# Results for point defects in crystals that contain nickel: change in volume per atom and distance to the site's neighbours

The following 8 point defects in crystals that contain nickel were calculated with PET-OMAD-S in UPET, and the table gives their change in volume per atom and distance to the site's neighbours.

```
crystal      crystal structure                                                              defect  change in volume (%)  mean distance to neighbours (Å)
NiAs                    Cmc2_1                                          Sb-doped, cell of 36 atoms                   1.2                             2.55
GaNi                 CsCl type                                          Cd-doped, cell of 32 atoms                   1.5                             2.61
TiCoNiSi3                  R3m  Mo-doped, −1% biaxial strain in the (0001) plane, cell of 24 atoms                   0.0                             2.58
CoNiSi2                 Pmn2_1                   12.5% Sb, −1.5% biaxial strain in the (100) plane                   4.2                             2.54
Ni3PtSi2Ge2               P4mm                     12.5% Al, −1% biaxial strain in the (001) plane                   0.4                             2.62
Al3Ni                     R-3m                                                             3.7% Cd                   1.2                             2.63
LuNi2B2C                I4/mmm                                           S-doped, cell of 30 atoms                   2.1                             1.65
Zr2NiAs2              P6_3/mmc                                                            8.33% Sc                  -0.1                             2.81
```

In general, the distance to the site's neighbours is smaller where the change in volume per atom is larger. The relation is a tendency, not a rule. A counterexample is Al3Ni with 3.7% Cd against Mo-doped TiCoNiSi3: its change in volume per atom is larger (1.2 % against 0.0 %), but its distance to the site's neighbours of 2.63 Å is larger than the 2.58 Å of Mo-doped TiCoNiSi3. The largest change in volume per atom in the table belongs to CoNiSi2 with 12.5% Sb (4.2 %), the smallest to Zr2NiAs2 with 8.33% Sc (-0.1 %).